# Table of Fermi velocity and density of states near the Fermi level for crystals that contain zirconium

The table holds calculated Fermi velocity and density of states near the Fermi level. It covers 7 crystals that contain zirconium. The calculations used revTPSS in VASP. The geometries come from an earlier relaxation with r2SCAN. Mean atomic mass comes from the chemical formula alone, not from the calculations.

\begin{tabular}{lrrrr}
\hline
crystal & structure & mean Fermi velocity (×10⁵ m/s) & DOS within 0.2 eV of the Fermi level (states/eV per atom) & mean atomic mass (u) \\
\hline
ZrTiCN & R3m & 6.7 & 0.3 & 41.28 \\
ZrMoSiC & R3m & 3.0 & 0.4 & 56.82 \\
LuYZrTa & Pmm2 & 2.4 & 1.0 & 134.01 \\
ZrNbSiGe & Pmmm & 5.2 & 0.6 & 71.21 \\
ZrHfN2 & R-3m & 8.3 & 0.3 & 74.43 \\
ZrNbSiC & R3m & 3.2 & 0.7 & 56.06 \\
ZrTaSiC & R3m & 3.9 & 0.7 & 78.07 \\
\hline
\end{tabular}

Of all entries, ZrHfN2 has the highest Fermi velocity: 8.3 ×10⁵ m/s. At the other end is LuYZrTa, with 2.4 ×10⁵ m/s. There is a negative tendency. Where the Fermi velocity is higher, the density of states near the Fermi level is mostly lower. Not every pair fits. For ZrTaSiC the Fermi velocity is 3.9 ×10⁵ m/s and the density of states near the Fermi level is 0.7 states/eV per atom. For ZrMoSiC they are 3.0 ×10⁵ m/s and 0.4 states/eV per atom. The density of states near the Fermi level of ZrTaSiC is higher, although its Fermi velocity is higher. Split the table. The 4 crystals that contain silicon average 3.8 ×10⁵ m/s in Fermi velocity. The others average 5.8 ×10⁵ m/s.